Calculated ionisation energy, band gap and electron affinity for films with (110) faces

This table covers 10 films with (110) faces. The columns give ionisation energy, band gap and electron affinity, calculated with HSE06@PBE using GPAW. The crystal structures were relaxed beforehand with r2SCAN.

| crystal | crystal structure | film | ionisation energy (eV) | band gap (eV) | electron affinity (eV) |
|---|---|---|---|---|---|
| GaP(110) | zinc blende | 5.8 Å | 5.86 | 1.10 | 4.8 |
| Cs2Te3(110) | Cmc2_1 | 20.6 Å | 4.43 | 1.32 | 3.1 |
| CdGeP2(110) | I-42d | 4.0 Å | 6.03 | 1.87 | 4.2 |
| ZnO(110) | zinc blende | 11.3 Å | 7.41 | 2.72 | 4.7 |
| Ba2MgSO6(110) | Fm-3m | 5.5 Å | 5.92 | 3.15 | 2.8 |
| BSbO4(110) | I4_1/amd | 6.7 Å | 9.44 | 3.29 | 6.2 |
| Li2S(110) | antifluorite | 6.0 Å | 6.06 | 4.12 | 1.9 |
| YAsO4(110) | I4_1/amd | 5.0 Å | 8.88 | 5.50 | 3.4 |
| SiO2(110) | rutile | 14.8 Å | 9.26 | 6.00 | 3.3 |
| LuPO4(110) | I4_1/amd | 7.2 Å | 8.77 | 6.33 | 2.4 |

On the whole, the ionisation energy follows the band gap upward. LuPO4(110) and BSbO4(110) go against the tendency. The band gap is larger for LuPO4(110), at 6.33 eV against 3.29 eV. Its ionisation energy is still lower, at 8.77 eV against 9.44 eV.